## Crystals of space group P-6m2: volume per atom, formation energy and density

For 11 crystals of space group P-6m2, the volume per atom, formation energy and density were calculated with LDA using the unnamed code, and the results are collected in the table below. Of the quantities tabulated, only the mean atomic mass is obtained from the formula rather than calculated.

| crystal | mean atomic mass (u) | volume per atom (Å³) | formation energy (eV/atom) | density (g/cm³) |
|---|---|---|---|---|
| WMo3N4 | 66 | 9.7 | -0.738 | 11.3 |
| Mn3Cr3Ir2 | 88 | 11.4 | -0.091 | 12.9 |
| La2AlGaNi8 | 70 | 14.0 | -0.424 | 8.4 |
| La2GaInNi8 | 78 | 14.6 | -0.336 | 8.8 |
| NiAu2Pt | 162 | 14.7 | 0.127 | 18.3 |
| ReWS4 | 83 | 16.8 | -0.739 | 8.2 |
| TiReS4 | 60 | 17.1 | -0.921 | 5.9 |
| PtMoSe4 | 101 | 19.7 | -0.303 | 8.5 |
| Al2IN | 49 | 19.9 | -0.465 | 4.1 |
| Ga2IN | 70 | 20.6 | -0.151 | 5.7 |
| In2IN | 93 | 26.5 | 0.020 | 5.8 |

The largest volume per atom in the table belongs to In2IN (26.5 Å³). The smallest volume per atom belongs to WMo3N4 (9.7 Å³). The volume per atom and the density broadly move in opposite directions: entries whose volume per atom is larger mostly have a density that is lower. One departure from the trend involves NiAu2Pt and WMo3N4. The volume per atom is 14.7 Å³ for NiAu2Pt and 9.7 Å³ for WMo3N4, whereas the density is 18.3 g/cm³ and 11.3 g/cm³ respectively, so the density of NiAu2Pt is higher despite its larger volume per atom. Although NiAu2Pt has the larger volume per atom, it is the denser of the two because its atoms are heavier on average, 162 u against 66 u for WMo3N4.